For 8 crystals that contain vanadium I computed Fermi velocity, density of states near the Fermi level and density at the TPSS level in VASP. The table gives the values. The mean atomic mass is given by the formula and was not part of the calculations.

| crystal | structure | mean Fermi velocity (×10⁵ m/s) | DOS within 0.2 eV of the Fermi level (states/eV per atom) | density (g/cm³) | mean atomic mass (u) |
|---|---|---|---|---|---|
| VN | zinc blende | 2.31 | 1.148 | 4.9 | 32.47 |
| V2Co | antifluorite | 2.34 | 1.726 | 6.4 | 53.61 |
| VBeFe2 | Heusler | 2.40 | 0.794 | 7.0 | 42.91 |
| VWC2 | Pmm2 | 3.01 | 0.730 | 10.9 | 64.70 |
| VRu | CsCl type | 3.11 | 1.560 | 9.5 | 76.01 |
| TiVIrMo | F-43m | 3.16 | 0.388 | 11.1 | 96.74 |
| V2In | I4/mmm | 3.42 | 0.716 | 7.6 | 72.23 |
| VWGe2 | Pmm2 | 3.87 | 0.738 | 10.6 | 95.01 |

In most cases I see a higher Fermi velocity go along with a higher mean atomic mass. This does not hold for V2Co and VBeFe2. Although V2Co has the higher mean atomic mass (53.61 u against 42.91 u), its Fermi velocity of 2.34 ×10⁵ m/s is lower than that of VBeFe2, 2.40 ×10⁵ m/s.

The largest value of Fermi velocity in this set, 3.87 ×10⁵ m/s, is that of VWGe2. The smallest, 2.31 ×10⁵ m/s, is that of VN. The mean atomic mass hardly separates TiVIrMo from VWGe2 (96.74 u against 95.01 u). The Fermi velocity, however, does: 3.16 ×10⁵ m/s for TiVIrMo, 3.87 ×10⁵ m/s for VWGe2.